## Point defects in crystals that contain calcium: density of states near the Fermi level and substitution energy

The table lists the density of states near the Fermi level and substitution energy of 9 point defects in crystals that contain calcium, calculated with PBEsol in SIESTA.

| crystal | crystal structure | defect | DOS within 0.4 eV of the Fermi level (states/eV per atom) | substitution energy (eV) |
|---|---|---|---|---|
| Ca2SnPCl3 | P4/mmm | S-doped, cell of 28 atoms | 0.159 | -1.10 |
| CaBe2Ge2 | P4/nmm | Ga-doped, cell of 30 atoms | 0.165 | 0.59 |
| CaGaAgSb2 | P3m1 | In-doped, cell of 30 atoms | 0.285 | 2.12 |
| CaSi | Cmcm | Y-doped, cell of 32 atoms | 0.448 | -0.44 |
| SrCaZr2Al8 | R3m | Ti-doped, cell of 48 atoms | 0.485 | 0.84 |
| CaNi4Si2Pb | P-6m2 | Fe-doped, cell of 32 atoms | 0.634 | 0.96 |
| CaLi2 | cubic Laves | Ba-doped, cell of 24 atoms | 0.774 | 0.14 |
| CaTaFe4 | F-43m | Sc-doped, cell of 24 atoms | 0.793 | -0.59 |
| CaMgNi4 | F-43m | Cu-doped, cell of 24 atoms | 0.874 | 0.06 |

Cu-doped CaMgNi4 has the highest density of states near the Fermi level in the table, 0.874 states/eV per atom, and S-doped Ca2SnPCl3 the lowest, 0.159 states/eV per atom. Sorting by the density of states near the Fermi level leaves the substitution energy without any clear pattern. The defect energies are for neutral defects, with atoms exchanged with the pure elements.